# Mean nearest-neighbour distance and surface energy across films that contain silicon

The mean nearest-neighbour distance and surface energy in this table come from PET-MAD-S 1.6 calculations in UPET and cover 7 films that contain silicon.

```
crystal        crystal structure    film  mean nearest-neighbour distance (Å)  surface energy (J/m²)
TaIrSi(010)                 Pnma   3.8 Å                                 2.53                  2.692
HfSi2(100)                  Fddd   3.8 Å                                 2.49                  1.870
NbSiC2(10-10)             P6_3mc   8.2 Å                                 1.90                  1.751
W2MoSi6(001)                C222  13.1 Å                                 2.51                  1.870
LaCu2Si2(100)             I4/mmm   4.2 Å                                 2.48                  1.458
W3Si4Ge2(010)               C2/m   9.2 Å                                 2.55                  1.960
PdPtSi2(010)              P2_1/m   5.3 Å                                 2.39                  1.497
```

- The largest mean nearest-neighbour distance in the table belongs to W3Si4Ge2(010) (2.55 Å), the smallest to NbSiC2(10-10) (1.90 Å).
- Sorting by surface energy puts the crystals roughly, but not exactly, in order of rising mean nearest-neighbour distance.
- One exception is NbSiC2(10-10): its surface energy is higher than that of LaCu2Si2(100) (1.751 J/m² against 1.458 J/m²), yet its mean nearest-neighbour distance is smaller (1.90 Å against 2.48 Å).